Listed are 7 crystals of two elements with their density of states near the Fermi level, mean nearest-neighbour distance and formation energy, all computed at the PBE level in GPAW.

| crystal | structure | DOS within 0.2 eV of the Fermi level (states/eV per atom) | mean nearest-neighbour distance (Å) | formation energy (eV/atom) |
|---|---|---|---|---|
| W3Mo | R-3m | 0.5 | 2.7493 | −0.0023 |
| CoAg | CsCl type | 1.2 | 2.6582 | 0.5493 |
| CdCu5 | P6/mmm | 0.3 | 2.5369 | 0.0727 |
| GeC | Pm | 0.2 | 1.8279 | 0.7214 |
| GaMo3 | Pm-3n | 0.5 | 2.5548 | −0.1680 |
| GaSi | wurtzite | 0.4 | 2.4184 | 0.3317 |
| Cd2Bi | P-6m2 | 0.5 | 3.1465 | 0.1234 |

The largest mean nearest-neighbour distance belongs to Cd2Bi (3.1465 Å), the smallest mean nearest-neighbour distance to GeC (1.8279 Å). Crystals with a larger mean nearest-neighbour distance mostly have a higher density of states near the Fermi level. Against this, Cd2Bi has a larger mean nearest-neighbour distance than CoAg (3.1465 Å against 2.6582 Å) but a lower density of states near the Fermi level (0.5 states/eV per atom against 1.2 states/eV per atom).